## Table of formation energy and volume per atom for crystals of four elements

The table below gives the formation energy and volume per atom of 9 crystals of four elements, as calculated with LDA in VASP.

| crystal | formation energy (eV/atom) | volume per atom (Å³) |
|---|---|---|
| Hg8Te4SeS3 (P3m1) | -0.143 | 29.55 |
| Zn3CdTe2Se2 (P3m1) | -0.445 | 25.73 |
| In2CuAsSe2 (I-4m2) | -0.328 | 24.76 |
| Ge3SnSe2S6 (R-3m) | -0.320 | 20.33 |
| ZrSiN2O (Cc) | -2.097 | 15.10 |
| Na2H2SeO (Pm) | -1.029 | 14.48 |
| BaNaTi2O6 (P4/mmm) | -3.058 | 11.76 |
| ZrTi4Nb3N8 (R3m) | -1.897 | 9.88 |
| Lu2MnAlO6 (P4/mmm) | -3.150 | 9.56 |

Of all crystals listed, Hg8Te4SeS3 has the highest formation energy, at -0.143 eV/atom, and Lu2MnAlO6 the lowest, at -3.150 eV/atom. A tendency can be seen for the formation energy to be higher where the volume per atom is larger. This does not hold for Zn3CdTe2Se2 and Ge3SnSe2S6. The volume per atom of Zn3CdTe2Se2 is larger (25.73 Å³ against 20.33 Å³), but its formation energy is lower, at -0.445 eV/atom against -0.320 eV/atom. The mean formation energy is -0.453 eV/atom among the 5 crystals that contain selenium and -2.550 eV/atom among the others.

LDA usually gives volumes slightly smaller than measured, and so densities that are slightly too high.